## Point defects in crystals that contain titanium: density of states near the Fermi level, substitution energy and maximum atomic spin moment

Calculated density of states near the Fermi level, substitution energy and maximum atomic spin moment for 6 point defects in crystals that contain titanium. Method PBE, program VASP.

| crystal | crystal structure | defect | DOS within 0.4 eV of the Fermi level (states/eV per atom) | substitution energy (eV) | max. spin moment of an atom (μB) |
|---|---|---|---|---|---|
| Ti2CuS4 | spinel | Fe-doped, cell of 28 atoms | 0.59 | 0.63 | 2.7 |
| HfTi2WO8 | Cmm2 | Bi-doped, cell of 24 atoms | 0.32 | 5.13 | 0.7 |
| ZrTi2N3 | P-3m1 | Fe-doped, cell of 24 atoms | 0.40 | 3.83 | 3.1 |
| TiAl2CoPt2 | Amm2 | W-doped, cell of 36 atoms | 0.70 | 2.23 | 0.4 |
| TiCrO4 | Cmmm | In-doped, cell of 24 atoms | 0.34 | 5.72 | 1.9 |
| TiCrCo4 | F-43m | W-doped, cell of 24 atoms | 1.51 | 1.02 | 2.5 |

Crystals with a higher substitution energy mostly have a lower density of states near the Fermi level. Counterexample: substitution energy of W-doped TiAl2CoPt2 is higher than that of Fe-doped Ti2CuS4 (2.23 eV, 0.63 eV), yet the density of states near the Fermi level of W-doped TiAl2CoPt2 is higher (0.70 states/eV per atom, 0.59 states/eV per atom). Of all entries, In-doped TiCrO4 has the highest substitution energy and Fe-doped Ti2CuS4 the lowest (5.72 eV and 0.63 eV).

The defects are neutral. Their energies refer to atoms exchanged with the pure elements.